### Calculated minimum direct gaps for crystals that contain sulfur

For 18 crystals that contain sulfur, minimum direct gaps were computed at the r2SCAN level with VASP 6.6.1, as listed below. Structures were relaxed beforehand with rev-vdW-DF2. The mean atomic mass is derived from the composition alone, not from the calculations.

| crystal | structure | mean atomic mass (u) | minimum direct gap (eV) |
|---|---|---|---|
| SiSn2S4 | P2_1/c | 56 | 2.2 |
| BePbSeS | P6_3mc | 82 | 1.9 |
| InBiS2 | P3m1 | 97 | 1.9 |
| Hf2SeS3 | P3m1 | 89 | 1.7 |
| GeSnS2 | Pmc2_1 | 64 | 1.4 |
| Ge2SeS | P2_1/m | 64 | 1.3 |
| W3MoSe3S5 | P3m1 | 87 | 1.3 |
| Zr4Se5S3 | P3m1 | 71 | 1.2 |
| WMo3Te5S3 | Pm | 100 | 1.0 |
| Ge2Sn2Se3S | Pm | 81 | 1.0 |
| ZrSn3S8 | Pm | 59 | 1.0 |
| Ge4Se3S | Pmm2 | 70 | 0.9 |
| GeSb2Te2S2 | R3m | 91 | 0.8 |
| TiSO | P3m1 | 32 | 0.8 |
| TiSn3S8 | Pm | 55 | 0.7 |
| HfPdS4 | P2/m | 69 | 0.7 |
| Sn4Se3S | Pmm2 | 93 | 0.6 |
| ZnIn2S4 | P6_3mc | 60 | 0.5 |

Of all entries, SiSn2S4 reaches the largest minimum direct gap (2.2 eV), while ZnIn2S4 has the smallest (0.5 eV). In this set, mean atomic mass shows no clear dependence on minimum direct gap.